For 12 crystals of space group P31c, the table gives the band gap on the k-point mesh and net spin moment per atom as calculated with r2SCAN using VASP 6.6.1. Before these calculations, the structures had been relaxed with PBE+U. A gap below 0.1 eV counts as zero. The mean atomic mass is derived from the formula alone.

```
crystal,mean atomic mass (u),gap on the k-point mesh (eV),net moment per atom (μB)
NaVPdF6,32.70,0.00,0.00
KFeGeO4,33.08,2.72,0.00
Li2V3ZnO8,25.72,0.73,0.21
Mg2V3O8,25.34,0.63,0.23
Mn3Cu2BiO8,44.92,0.00,0.71
CrAgPtF6,52.10,1.65,0.00
V3MnAg2O8,39.39,0.63,0.57
Li2Mn3SbO8,30.60,0.83,0.86
NiBi3O6,78.16,0.00,0.30
VAgPdF6,42.14,0.00,0.00
CsVCuO4,44.48,0.00,0.14
Li2V3MnO8,24.97,0.57,0.57
```

The mean atomic mass and the net spin moment per atom vary here without a clear connection.

Calculations of this kind do not show whether all of these crystals can be made, and some exist only on paper.